The table below lists volume per atom and density for 10 crystals that contain fluorine, calculated with PBE in VASP 6.6.1. The average atomic mass column is taken from the chemical formula, not computed.

| crystal | structure | volume per atom (Å³) | mean atomic mass (u) | density (g/cm³) |
|---|---|---|---|---|
| HfF2 | fluorite | 12.82 | 72.16 | 9.3 |
| NaF | Cm | 14.08 | 20.99 | 2.5 |
| CdF2 | rutile | 16.19 | 50.14 | 5.1 |
| Mo2F3 | Pm-3m | 16.33 | 49.78 | 5.1 |
| KF | P4/mmm | 17.31 | 29.05 | 2.8 |
| Lu3F2 | P-4m2 | 19.95 | 112.58 | 9.4 |
| HfSiF | P3m1 | 20.36 | 75.19 | 6.1 |
| CaF | Cm | 22.17 | 29.54 | 2.2 |
| Zr2F3 | Pmmm | 22.62 | 47.89 | 3.5 |
| Ge3F2 | P-3m1 | 23.09 | 51.18 | 3.7 |

Density ranges from 2.2 g/cm³ for CaF to 9.4 g/cm³ for Lu3F2. Mean atomic mass tends to follow density: the entries with a higher density mostly show a higher mean atomic mass.

The tendency breaks for Mo2F3 and Ge3F2. Although the density of Mo2F3 (5.1 g/cm³) is higher than that of Ge3F2 (3.7 g/cm³), the mean atomic mass of Mo2F3 (49.78 u) is lower than that of Ge3F2 (51.18 u). Volume per atom: 23.09 Å³ for Ge3F2, 16.33 Å³ for Mo2F3. With density equal to mean atomic mass over volume per atom, this difference is what makes Ge3F2 less dense, even though its atoms are heavier. The density of HfF2 (9.3 g/cm³) is close to that of Lu3F2 (9.4 g/cm³). Their mean atomic mass values, 72.16 u and 112.58 u, are not.

Volumes from PBE tend to come out a little large, which makes the densities a little low.